# Crystals of space group I-42d that contain arsenic and their lattice parameter c, density and mean nearest-neighbour distance

This table covers 7 crystals of space group I-42d that contain arsenic. For each, it gives the lattice parameter c, density and mean nearest-neighbour distance. We calculated them with PET-OMat-S+D3(BJ) in UPET 0.3.1.

```
crystal  c (Å)  density (g/cm³)  mean nearest-neighbour distance (Å)
CdSnAs2  12.00            5.574                                 2.64
ZnSnAs2  11.82            5.484                                 2.50
CdSiAs2  10.91            5.056                                 2.43
ZnSiAs2  10.92            4.723                                 2.39
GaAlAs2  11.36            4.477                                 2.46
MgSnAs2  11.92            4.426                                 2.61
MgSiAs2  10.67            3.623                                 2.42
```

Crystals with a larger lattice parameter c mostly have a larger mean nearest-neighbour distance as well. An exception is ZnSiAs2. Its lattice parameter c of 10.92 Å is larger than the 10.91 Å of CdSiAs2. Its mean nearest-neighbour distance of 2.39 Å is smaller than the 2.43 Å of CdSiAs2. Among these crystals, 3 contain tin. Their mean lattice parameter c is 11.91 Å. For the rest it is 10.96 Å.